### Computed elastic constant C44 and formation energy for a set of crystals with the half-Heusler structure

For 13 crystals with the half-Heusler structure, the elastic constant C44 and formation energy were computed with LDA. The program used was GPAW 26.7.0. The table summarises the results.

```
crystal,C44 (GPa),formation energy (eV/atom)
TiNiGe,105.3,-0.785
TiRhSb,66.7,-0.857
TiCoBi,52.0,-0.436
HfNiGe,97.6,-0.838
MgAgSn,32.1,-0.230
TiPdGe,81.6,-0.693
LiAlSn,42.6,-0.234
LiAlGe,59.7,-0.328
HfPdSi,86.3,-0.801
HfPdPb,64.6,-0.536
LiAlSi,62.3,-0.239
MgZnSn,30.8,-0.141
YZnPb,14.0,-0.338
```

The formation energy ranges from -0.857 eV/atom for TiRhSb to -0.141 eV/atom for MgZnSn. The table suggests an inverse connection between formation energy and elastic constant C44. Crystals with a higher formation energy usually show a lower elastic constant C44. The tendency does not hold for every pair. Compare TiNiGe and TiRhSb: TiNiGe has the higher formation energy (-0.785 eV/atom against -0.857 eV/atom), while its elastic constant C44 is higher (105.3 GPa against 66.7 GPa). One more exception can be observed. Here LiAlSn shows a higher formation energy than YZnPb, with -0.234 eV/atom against -0.338 eV/atom, while the elastic constant C44 of LiAlSn (42.6 GPa) is higher than that of YZnPb (14.0 GPa). Of the crystals in the table, 3 contain tin. Their mean formation energy is -0.202 eV/atom, whereas the remaining crystals have a mean of -0.585 eV/atom.